## Selected crystals of space group I4_1/amd: calculated band gaps

Values of band gaps are given for 6 crystals of space group I4_1/amd. They were obtained from SCAN calculations run in GPAW. Crystal structures were relaxed beforehand with PBE. The mean atomic mass is fixed by the formula and does not depend on the calculations.

| crystal | mean atomic mass (u) | band gap (eV) |
|---|---|---|
| SiO2 | 20 | 6.66 |
| ScAlN2 | 25 | 1.45 |
| TiO2 | 27 | 2.54 |
| GeO2 | 35 | 2.47 |
| SnO2 | 50 | 1.85 |
| LiAg | 57 | 0.00 |

Of the crystals listed, SiO2 has the largest band gap (6.66 eV) and LiAg the smallest (0.00 eV). Crystals with a higher mean atomic mass tend to have a smaller band gap.

The trend does not hold for GeO2 relative to ScAlN2: mean atomic mass 35 u against 25 u, band gap 2.47 eV against 1.45 eV. The crystal with the higher mean atomic mass thus has the larger band gap. Down the group, the band gap decreases at each step: SiO2 6.66 eV, GeO2 2.47 eV, SnO2 1.85 eV.